Below are 12 crystals that contain scandium. For each, the table gives maximum zone-centre phonon frequency without LO shift, bulk modulus, shear modulus and density as calculated with SevenNet-0 in SevenNet 0.13.0.

| crystal | structure | max. phonon at Γ, no LO shift (cm⁻¹) | bulk modulus (GPa) | shear modulus (GPa) | density (g/cm³) |
|---|---|---|---|---|---|
| ScInO3 | R-3c | 599.49 | 145 | 55.0 | 5.40 |
| LuYSc2O6 | P-6m2 | 699.03 | 155 | 66.8 | 5.51 |
| ScInCu2O4 | P2/m | 664.06 | 130 | 31.9 | 5.32 |
| Sc2Ge2Te5 | Cm | 179.40 | 35 | 18.3 | 5.42 |
| Sc2TaNbO8 | P2 | 781.57 | 165 | 60.7 | 5.65 |
| Y3Sc2InN6 | Cm | 569.82 | 161 | 83.1 | 5.72 |
| Sc8P3I3 | C2/m | 310.11 | 59 | 22.8 | 4.09 |
| ScTaMnCo | P4mm | 263.95 | 182 | 28.9 | 9.80 |
| MgScB4 | Pmmm | 732.59 | 137 | 80.6 | 3.16 |
| LiSc2Co | Heusler | 374.86 | 70 | 16.4 | 3.83 |
| ScInO3 | P2/m | 580.25 | 130 | 33.1 | 5.63 |
| YSc2AlO6 | R-3 | 635.56 | 144 | 75.9 | 4.15 |

There is a tendency here. Crystals with a higher bulk modulus usually have a higher density. An example that breaks the trend is MgScB4, whose bulk modulus of 137 GPa is higher than the 35 GPa of Sc2Ge2Te5, but whose density of 3.16 g/cm³ is lower than the 5.42 g/cm³ of Sc2Ge2Te5. For density, the top value is 9.80 g/cm³, for ScTaMnCo. The bottom value is 3.16 g/cm³, for MgScB4.